Calculated values of mean nearest-neighbour distance and band gap are given for 10 films that contain sodium. All calculations were carried out in the unnamed plane-wave code at the r2SCAN level.

| crystal | crystal structure | film | mean nearest-neighbour distance (Å) | band gap (eV) |
|---|---|---|---|---|
| KNaY2F8(11-20) | – | 8 Å, Na at the surface | 2.22 | 7.3 |
| NaMgF3(001) | Pnma | 5.4 Å | 1.99 | 6.5 |
| Na2Be2O3(001) | P2_1/c | 4.9 Å | 1.76 | 3.6 |
| Na3VO4(100) | I-42m | 10.0 Å | 1.90 | 3.3 |
| NaIO4(001) | I4_1/a | 11.4 Å | 1.89 | 2.8 |
| Na3Ag2Cl5(010) | Immm | 8.3 Å | 2.75 | 2.8 |
| Na4MgTe2Cl2(100) | I4/mmm | 11.8 Å | 2.74 | 2.1 |
| BaNaP(10-10) | P-62m | 13.6 Å | 3.04 | 0.9 |
| CsNaNF(100) | – | 7 Å, Na at the surface | 2.23 | 0.0 |
| Th3Na(111) | Cu3Au type | 5.7 Å | 3.36 | 0.0 |

Of the crystals listed, Th3Na(111) has the largest mean nearest-neighbour distance, 3.36 Å, and Na2Be2O3(001) has the smallest mean nearest-neighbour distance, 1.76 Å. An inverse relation between band gap and mean nearest-neighbour distance is observed: a larger band gap mostly goes with a smaller mean nearest-neighbour distance. A counterexample is KNaY2F8(11-20), whose band gap (7.3 eV) is larger than that of NaIO4(001) (2.8 eV) but whose mean nearest-neighbour distance (2.22 Å) is larger than the value for NaIO4(001) (1.89 Å).